The table below lists the lattice parameter c and mean nearest-neighbour distance of 6 crystals of space group P4/m that contain nickel, calculated with MACE-MPA-0 in MACE 0.3.16. Unlike the other columns, the mean atomic mass is obtained from the formula rather than from the calculations.

```
crystal        c (Å)  mean nearest-neighbour distance (Å)  mean atomic mass (u)
Al5CoNi4        2.88                                2.483                    43
VCrNi8          3.52                                2.485                    57
Co4Ni5Pd        2.61                                2.448                    64
Fe5NiRh4        2.99                                2.549                    75
Mg4CoNiIr10B4   2.91                                2.294                   109
Hf4AlNi4Sn      3.34                                2.613                   109
```

The lattice parameter c and the mean nearest-neighbour distance tend to rise together: where the lattice parameter c is larger, the mean nearest-neighbour distance is mostly larger too. The trend does not hold for VCrNi8 and Fe5NiRh4. Although the lattice parameter c of VCrNi8 is larger, at 3.52 Å compared with 2.99 Å, its mean nearest-neighbour distance is smaller: 2.485 Å against 2.549 Å.

Of all entries, VCrNi8 shows the largest lattice parameter c and Co4Ni5Pd the smallest, with values of 3.52 Å and 2.61 Å. Of the crystals in the table, 3 contain cobalt. Their mean lattice parameter c is 2.80 Å, against 3.28 Å for the others.